Table of maximum atomic spin moments for crystals of three elements

In Quantum ESPRESSO, we ran PBEsol calculations on 13 crystals of three elements. The table holds the resulting maximum atomic spin moments. Before these calculations, the structures had been relaxed with another method, LDA. You do not need a calculation for the mean atomic mass: it is determined by the formula alone.

| crystal | structure | max. spin moment of an atom (μB) | mean atomic mass (u) |
|---|---|---|---|
| MnFeNi6 | P4/mmm | 3.0 | 58 |
| Fe2CoNi | P4/mmm | 2.3 | 57 |
| Fe3Co3Si2 | R3m | 2.7 | 50 |
| HfVO4 | Pmc2_1 | 0.7 | 49 |
| MnZnS2 | P4/mmm | 3.7 | 46 |
| ZnCoO2 | P3m1 | 2.3 | 39 |
| CoNiO2 | Pmmm | 2.3 | 37 |
| NbVO4 | I-4m2 | 1.3 | 35 |
| NbV3O8 | C222 | 1.0 | 31 |
| VMnO4 | Cmcm | 1.8 | 28 |
| TiVO4 | I-4m2 | 0.7 | 27 |
| TiVO4 | P2_1/c | 0.7 | 27 |
| Mg2CuO3 | P-3m1 | 0.6 | 27 |

With 3.7 μB, the maximum atomic spin moment of MnZnS2 is the largest in this table. The maximum atomic spin moment of Mg2CuO3, 0.6 μB, is the smallest. In most cases, the crystals whose maximum atomic spin moment is larger are also those whose mean atomic mass is higher. VMnO4 and HfVO4 go against this tendency. The maximum atomic spin moment is 1.8 μB for VMnO4 and 0.7 μB for HfVO4, so it is larger for VMnO4, but the mean atomic mass of VMnO4 is lower: 28 u compared with 49 u. MnZnS2 is another exception. Its maximum atomic spin moment of 3.7 μB is larger than the value of 2.3 μB for Fe2CoNi, yet its mean atomic mass, 46 u, is lower than that of Fe2CoNi (57 u). On average, the maximum atomic spin moment is 1.3 μB for the 9 crystals that contain oxygen. For the remaining crystals it is 2.9 μB.